The table gives substitution energy and change in volume per atom for 13 point defects in crystals that contain phosphorus, calculated with MACE-MPA-0 in MACE 0.3.16.

| crystal | crystal structure | defect | substitution energy (eV) | change in volume (%) |
|---|---|---|---|---|
| AlGa3P4 | Amm2 | Pb-doped, cell of 32 atoms | 2.07 | 2.30 |
| CdSiP2 | I-42d | Te-doped, cell of 32 atoms | 0.55 | 2.11 |
| Cu3PSe4 | I-42m | Sn-doped, cell of 40 atoms | -0.99 | 1.89 |
| CoP3 | Im-3 | Ru-doped, cell of 32 atoms | 0.15 | 1.60 |
| MoP | WC type | In-doped, cell of 36 atoms | 3.65 | 1.40 |
| Ga4SbAs2P | R3m | Te-doped, cell of 32 atoms | -0.38 | 0.24 |
| Ca4P2O | I4/mmm | N-doped, cell of 35 atoms | 4.09 | 0.24 |
| AlGa3P2N2 | Cm | C-doped, cell of 32 atoms | 1.65 | 0.22 |
| WP2 | Cmc2_1 | S-doped, cell of 36 atoms | 0.52 | 0.08 |
| Ga2In3As2P3 | R3m | Cd-doped, cell of 30 atoms | 0.41 | -0.02 |
| GaInP2 | R3m | Hg-doped, cell of 32 atoms | 0.73 | -0.40 |
| PtP2 | Pa-3 | Ni-doped, cell of 24 atoms | 1.42 | -1.35 |
| LuPO4 | I4_1/amd | Ti-doped, cell of 36 atoms | 3.62 | -2.94 |

Substitution energy ranges from -0.99 eV for Sn-doped Cu3PSe4 to 4.09 eV for N-doped Ca4P2O. Knowing the change in volume per atom of a crystal here says little about its substitution energy.